### Results for films with (10-10) faces: band gap, ionisation energy and electron affinity

This table gives the band gap, ionisation energy and electron affinity for 9 films with (10-10) faces. The values come from calculations with LDA, done in SIESTA. Before these calculations, the structures were relaxed with PBE.

```
crystal	crystal structure	film	band gap (eV)	ionisation energy (eV)	electron affinity (eV)
GaAs(10-10)	wurtzite	10.5 Å	0.88	5.05	4.2
Sc2AlN3(10-10)	P-3m1	5.4 Å	1.72	5.12	3.4
ZnS(10-10)	P6_3mc	11.1 Å	0.82	5.15	4.3
SiC(10-10)	P6_3mc	5.4 Å, H-capped	3.10	5.24	2.1
HgTe(10-10)	P3_221	11.0 Å	1.02	5.36	4.3
MgO(10-10)	wurtzite	8.6 Å	2.76	5.54	2.8
Zn3Cd3TeSe3S2(10-10)	P31m	12.6 Å	1.53	5.81	4.3
ZnSe(10-10)	wurtzite	7.0 Å	1.95	5.93	4.0
Rb2SnF6(10-10)	P-3m1	10.7 Å	5.03	7.53	2.5
```

The 3 crystals that contain zinc have a mean electron affinity of 4.2 eV. For the others, the mean is 3.2 eV. As a tendency, the electron affinity is smaller in crystals whose band gap is larger. This does not hold for every pair. Zn3Cd3TeSe3S2(10-10) does not fit the pattern when set beside GaAs(10-10). Its band gap is larger (1.53 eV against 0.88 eV). Its electron affinity is larger (4.3 eV against 4.2 eV).